## Crystals of three elements: computed density and volume per atom

For 6 crystals of three elements, the density and volume per atom were obtained from MACE-MPA-0 calculations carried out in MACE 0.3.16, and the results are compiled below. The values of the mean atomic mass are derived from the composition alone and are not results of the calculations.

```
crystal            density (g/cm³)  mean atomic mass (u)  volume per atom (Å³)
Nb2Cd3Bi4 (P-43m)             7.89                   151                  31.8
HfTiSi2 (Pmc2_1)              7.33                    71                  16.0
Al8SbAs7 (Pm)                 3.71                    54                  24.1
LiMg2Ge (Heusler)             2.88                    32                  18.5
KAsF6 (R-3)                   2.96                    29                  16.0
Na2Si2O5 (Ccc2)               2.36                    20                  14.2
```

Crystals with a larger volume per atom tend to show a higher mean atomic mass as well. An exception is provided by LiMg2Ge and HfTiSi2: LiMg2Ge has the larger volume per atom (18.5 Å³ against 16.0 Å³), yet its mean atomic mass is lower (32 u against 71 u). The upper end of the volume per atom range is occupied by Nb2Cd3Bi4 (31.8 Å³) and the lower end by Na2Si2O5 (14.2 Å³).